Screening of crystals that contain tantalum by densities of states near the Fermi level

For this screening we calculated the densities of states near the Fermi level of 9 crystals that contain tantalum using TPSS as implemented in Quantum ESPRESSO, and the results are collected in the table. All calculations start from structures relaxed earlier with PBEsol. Mean atomic masses are included for reference. They come from the formulas, not from the calculations.

```
crystal    structure  mean atomic mass (u)  DOS within 0.2 eV of the Fermi level (states/eV per atom)
TaRu       CsCl type                141.01                                                       1.47
TiTaCo6        P-6m2                 72.80                                                       1.03
TaCoRuMo        Pmmm                109.23                                                       1.01
TaNbCo6        P-6m2                 78.43                                                       0.89
TaVCN           P3m1                 64.48                                                       0.66
Ta2Si         I4/mcm                129.99                                                       0.54
TaNbC2        P4/mmm                 74.47                                                       0.33
Ta2NbMoC4       C2/m                 74.85                                                       0.31
TaNbP2         P-6m2                 83.95                                                       0.16
```

There is no clear link between the density of states near the Fermi level and the mean atomic mass in these results. The mean density of states near the Fermi level is 0.42 states/eV per atom among the 4 crystals that contain niobium and 0.94 states/eV per atom among the rest. Take TiTaCo6 and TaCoRuMo. Their density of states near the Fermi level is almost the same, 1.03 states/eV per atom and 1.01 states/eV per atom, but the mean atomic mass comes out clearly different, 72.80 u and 109.23 u.